**Density and elastic constant C44 of crystals that contain cobalt**

The table below lists the density and elastic constant C44 of 10 crystals that contain cobalt, calculated with PBEsol in the unnamed code.

```
crystal             density (g/cm³)  C44 (GPa)
Fe2CoPt5 (I4/mmm)              17.2        134
HfAlCoRh (P4mm)                10.7         76
CoAg3 (Cu3Au type)             10.4         62
NbCo6Mo (P-6m2)                10.0        127
CoCuSn2 (P-3m1)                 8.7         70
TiCoCu2 (P4mm)                  8.0         69
ZrCoGe2 (P4/nmm)                7.8        105
Ti2CoCuSb2 (R3m)                7.5         59
Al5Co4Ru (P4/mmm)               6.7        144
Co3NiSi8 (Pm-3m)                5.1        110
```

Across the table, the elastic constant C44 gave no clear indication of the density. The 3 crystals that contain copper had a mean elastic constant C44 of 66 GPa, the others one of 108 GPa. The elastic constant C44 ranged from 59 GPa for Ti2CoCuSb2 to 144 GPa for Al5Co4Ru.